# Calculated shear modulus, maximum zone-centre phonon frequency without LO shift and volume per atom for crystals of four elements

Below are the shear modulus, maximum zone-centre phonon frequency without LO shift and volume per atom of 11 crystals of four elements. All values were calculated with PET-MAD-S 1.6 using UPET 0.3.1.

```
crystal              shear modulus (GPa)  max. phonon at Γ, no LO shift (cm⁻¹)  volume per atom (Å³)
Si2Ge3PbN8 (C2)                     99.8                                 950.3                11.549
TaSi5Ge4C2 (Pm)                     57.7                                 901.2                16.319
Ba2VBiN4 (P4mm)                     23.0                                 863.0                17.751
Sc2AlGaN4 (R3m)                    145.7                                 750.5                10.030
Ta2WCN2 (P3m1)                     206.3                                 730.2                10.748
Si4Ge4SnC (Cm)                      54.7                                 702.7                19.778
AlCdS2F (P4/mmm)                    52.5                                 626.0                16.171
WSnTe2S2 (Imm2)                     17.4                                 400.5                28.075
Mg2Hg3Te4S (Cm)                     12.6                                 294.5                32.441
BaScGeF (P4/nmm)                    22.9                                 268.8                25.621
CaGe3Se2S2 (P4/mmm)                 37.9                                 260.7                22.435
```

On the whole, the volume per atom goes down as the maximum zone-centre phonon frequency without LO shift goes up, although some crystals may not fit the trend. A case that breaks the pattern is TaSi5Ge4C2 next to Ta2WCN2. Its maximum zone-centre phonon frequency without LO shift is higher, 901.2 cm⁻¹ compared with 730.2 cm⁻¹, and still its volume per atom is larger, 16.319 Å³ compared with 10.748 Å³.